Results for crystals that contain tungsten: volume per atom and density

We calculated the volume per atom and density of 9 crystals that contain tungsten with MACE-MPA-0+D3(BJ), using MACE, and collect the values below. Unlike the other columns, the mean atomic mass comes from the formula and not from the calculations.

\begin{tabular}{lrrrr}
\hline
crystal & structure & volume per atom (Å³) & mean atomic mass (u) & density (g/cm³) \\
\hline
Al3In3WO12 & R3 & 11.09 & 42 & 6.3 \\
MgWO4 & P2/c & 11.27 & 45 & 6.7 \\
WMoS4 & P-3m1 & 17.86 & 68 & 6.3 \\
W3MoTeSe3S4 & Pm & 19.65 & 95 & 8.0 \\
WMo3Se6S2 & Cm & 19.87 & 84 & 7.0 \\
WMoSe3S & Pm & 20.00 & 91 & 7.6 \\
W4Te3S5 & Cm & 20.15 & 107 & 8.8 \\
W3MoTeSe7 & Pm & 21.14 & 111 & 8.7 \\
Cu2WSe2S2 & Fmm2 & 22.08 & 76 & 5.7 \\
\hline
\end{tabular}

In most pairs of crystals, the one with the higher mean atomic mass also has the higher density. Compare Cu2WSe2S2 and MgWO4: the mean atomic mass is 76 u for Cu2WSe2S2 and 45 u for MgWO4, while the density is 5.7 g/cm³ and 6.7 g/cm³. Against the tendency, the density of Cu2WSe2S2 is lower. A volume per atom of 22.08 Å³ for Cu2WSe2S2, against 11.27 Å³ for MgWO4, explains why Cu2WSe2S2 is the less dense crystal even though its atoms are heavier. At the top of the density range stands W4Te3S5 with 8.8 g/cm³. At the bottom stands Cu2WSe2S2 with 5.7 g/cm³.